This table brings together 15 crystals that contain niobium and reports their band gaps, which we compute with PBE0@PBE in GPAW. Before these calculations, the crystal structures had been relaxed with PBEsol. The mean atomic mass does not come from the calculations but follows directly from the formula.

| crystal | structure | mean atomic mass (u) | band gap (eV) |
|---|---|---|---|
| LiNbO3 | C2/m | 29.57 | 6.35 |
| Na3TaNb2O9 | Amm2 | 38.65 | 4.66 |
| TaNbS5 | Pmm2 | 62.02 | 2.21 |
| YNbO4 | P2_1 | 40.97 | 5.29 |
| LiNbO3 | C2/c | 29.57 | 6.34 |
| SrLi2TaNbO7 | P4/mmm | 40.61 | 4.23 |
| Ta3NbO10 | Cm | 56.84 | 4.47 |
| LiNbO3 | P4mm | 29.57 | 4.51 |
| KLiTaNbSe6 | R3 | 79.37 | 1.76 |
| NbSbO4 | Pnna | 46.44 | 4.58 |
| KNbS2 | P6_3/mmc | 49.03 | 1.92 |
| MgTaNbO6 | P-42_1m | 43.79 | 5.07 |
| LiNbO3 | R-3 | 29.57 | 6.64 |
| K2NbSbO6 | Pmm2 | 38.89 | 3.06 |
| KCaZrNbO6 | F-43m | 35.93 | 5.01 |

Crystals with a higher mean atomic mass tend to have a smaller band gap. One exception involves YNbO4 and LiNbO3 (P4mm). Although YNbO4 has the higher mean atomic mass, with 40.97 u against 29.57 u, its band gap of 5.29 eV is larger than that of LiNbO3 (P4mm), 4.51 eV. Averaged over the 12 crystals that contain oxygen, the band gap comes to 5.02 eV, compared with 1.96 eV for the rest. Some of these crystals exist only on paper, and calculations of this kind do not show whether all of them can be made.